This table gives calculated electron affinity, mean nearest-neighbour distance and minimum direct gap of 18 films with (11-20) faces. The calculations were done with PBE in Quantum ESPRESSO 7.5.

```
crystal           crystal structure    film  electron affinity (eV)  mean nearest-neighbour distance (Å)  minimum direct gap (eV)
Na3Li3Sb2(11-20)               P3m1  10.1 Å                    2.67                               2.8867                      0.7
In2SbP(11-20)                   R3m   8.9 Å                    4.00                               2.6385                      0.8
ZnHgSe2(11-20)                 P3m1   8.5 Å                    4.48                               2.4923                      1.2
GaInP2(11-20)                  P3m1   6.1 Å                    4.39                               2.4077                      1.4
Al4AsP3(11-20)                  R3m   9.8 Å                    4.62                               2.3687                      1.2
CdZnS2(11-20)                   R3m   6.0 Å                    3.96                               2.3563                      2.0
LaCuSO(11-20)                 P-6m2   6.0 Å                    1.92                               2.1724                      2.3
InBP2(11-20)                   P3m1   7.3 Å                    4.24                               2.1004                      1.0
HgGeAsN(11-20)                 P3m1   7.7 Å                    4.25                               2.0630                      1.0
RbKGeF6(11-20)                 P3m1   5.9 Å                    2.05                               2.0140                      5.5
ScGaN2(11-20)                  P3m1   6.7 Å                    2.57                               1.9560                      1.9
HfSiC2(11-20)                  P3m1   6.7 Å                    2.80                               1.9387                      1.1
InAlN2(11-20)                   R3m   8.3 Å                    4.35                               1.9299                      0.8
CdGeN2(11-20)                   R3m   8.4 Å                    5.00                               1.9275                      0.3
TiSiC2(11-20)                  P3m1   6.4 Å                    3.63                               1.8836                      0.9
ZnGeN2(11-20)                   R3m   4.8 Å                    5.02                               1.8415                      0.9
AlN(11-20)                 wurtzite   4.7 Å                    3.34                               1.8339                      2.0
Al2O3(11-20)                    R3m  10.6 Å                    3.40                               1.8211                      3.4
```

The table shows no clear relation between mean nearest-neighbour distance and minimum direct gap. Na3Li3Sb2(11-20) and Al2O3(11-20) mark the two ends of the range in mean nearest-neighbour distance, with 2.8867 Å and 1.8211 Å.